## Crystals of four elements: calculated minimum direct gaps

For 8 crystals of four elements I computed minimum direct gaps at the r2SCANh level in the unnamed code. The table gives the values. The crystal structures were relaxed beforehand with r2SCAN. Unlike the other values, the mean atomic mass follows from the formula alone. Calculations of this kind say nothing about whether each of these crystals can be made, and some exist only on paper.

```
crystal             mean atomic mass (u)  minimum direct gap (eV)
LiTaCu2S4 (P-42m)                   55.4                    3.134
LiTaCu2Se4 (P-42m)                  78.9                    2.739
CdPbSeS (Pmm2)                     107.7                    2.054
KAgSb2S4 (C2)                       64.8                    1.708
Zn3Si2GeP6 (C2)                     42.6                    1.482
Ba2HfTiO6 (P4/mmm)                  59.7                    3.670
Mg3Si2GeP6 (C2)                     32.3                    1.384
Zr2SiGeO8 (I-4m2)                   34.3                    6.417
```

The largest value of minimum direct gap in this set, 6.417 eV, is that of Zr2SiGeO8. The smallest, 1.384 eV, is that of Mg3Si2GeP6. Within this set, the mean atomic mass does not follow the minimum direct gap in any recognizable manner.